### Computed minimum optical phonon frequency, transverse speed of sound and minimum direct gap in crystals that contain tantalum

The table below lists the minimum optical phonon frequency, transverse speed of sound and minimum direct gap of 7 crystals that contain tantalum, which I calculated with HSE06 in the unnamed code.

\begin{tabular}{lrrrr}
\hline
crystal & structure & min. optical phonon at Γ (cm⁻¹) & transverse speed of sound (km/s) & minimum direct gap (eV) \\
\hline
La2TaN3O & Immm & -146.09 & 3.541 & 1.26 \\
TaNbGa2O8 & P2 & 128.03 & 3.562 & 5.07 \\
Sc2TaNbO8 & P2 & 130.31 & 3.648 & 5.37 \\
LuTaO4 & Cmc2\_1 & 70.00 & 2.808 & 5.48 \\
YTaO4 & Cmc2\_1 & 75.24 & 3.284 & 5.49 \\
Ba2TaGaO6 & Fm-3m & 128.83 & 3.402 & 5.58 \\
MgTa2O6 & C2/m & -129.86 & 2.498 & 6.19 \\
\hline
\end{tabular}

If I compare two crystals from the table, the one with the larger minimum direct gap more often than not has the lower transverse speed of sound. I would point to Sc2TaNbO8 and La2TaN3O as a case that goes against this. Although Sc2TaNbO8 has the larger minimum direct gap (5.37 eV, compared with 1.26 eV), its transverse speed of sound (3.648 km/s) is higher than that of La2TaN3O (3.541 km/s). A near match in minimum direct gap, 5.48 eV for LuTaO4 and 5.58 eV for Ba2TaGaO6, does not carry over to the transverse speed of sound, which is 2.808 km/s and 3.402 km/s. Keep in mind how I read this table: any negative phonon frequency is an imaginary one, so the structure it belongs to is not stable in this form.